We look at 15 crystals of space group Cmcm in this table. The density, mean nearest-neighbour distance and formation energy were calculated with LDA, using SIESTA. No calculation is behind the mean atomic mass. You can read it off the formula.

| crystal | density (g/cm³) | mean atomic mass (u) | mean nearest-neighbour distance (Å) | formation energy (eV/atom) |
|---|---|---|---|---|
| BaSi | 4.7 | 83 | 2.892 | −0.58 |
| ZrAl | 5.2 | 59 | 2.734 | −0.48 |
| ZrPt | 13.0 | 143 | 2.731 | −1.11 |
| Li2RuSb2 | 5.8 | 72 | 2.722 | −0.16 |
| Al3Sb2As | 5.2 | 67 | 2.685 | −0.10 |
| Ge3Pb | 6.5 | 106 | 2.516 | 0.16 |
| CuBiSCl2 | 6.2 | 75 | 2.509 | −0.83 |
| Hf3AlN | 12.1 | 115 | 2.328 | −1.23 |
| Sn2O3 | 6.9 | 57 | 2.143 | −1.66 |
| CaRuO3 | 5.9 | 38 | 2.031 | −2.32 |
| CuAgO | 8.3 | 62 | 1.990 | −0.36 |
| MgSiO3 | 4.2 | 20 | 1.836 | −3.17 |
| LiCuO | 4.0 | 29 | 1.826 | −1.23 |
| MnSnH3 | 6.6 | 35 | 1.746 | 0.01 |
| CoSnH3 | 6.4 | 36 | 1.518 | −0.01 |

Compare the mean atomic mass with the mean nearest-neighbour distance. On the whole, a higher mean atomic mass comes with a larger mean nearest-neighbour distance. Take Hf3AlN and ZrAl. The mean atomic mass of Hf3AlN is higher, 115 u against 59 u. But its mean nearest-neighbour distance is smaller, 2.328 Å against 2.734 Å. BaSi has the largest mean nearest-neighbour distance in the table, at 2.892 Å. CoSnH3 has the smallest mean nearest-neighbour distance, at 1.518 Å.